For 7 crystals that contain lithium, the minimum direct gap and effective electron mass were calculated with revTPSS in VASP 6.6.1 and are given in the table. Before these calculations, the structures were relaxed with PBEsol.

```
crystal    structure  minimum direct gap (eV)  electron mass (mₑ)
LiInSe2         R-3m                    1.228                0.36
LiYSe2          R-3m                    2.725                0.40
Li3AgH8N4        I-4                    2.240                0.50
NaLi7O4           Cm                    4.325                0.61
Li2NbBiO6         R3                    1.816                0.69
Li3InH8N4        I-4                    1.362                1.15
LiNbCl6          R-3                    2.321                1.58
```

No clear trend links the effective electron mass to the minimum direct gap here.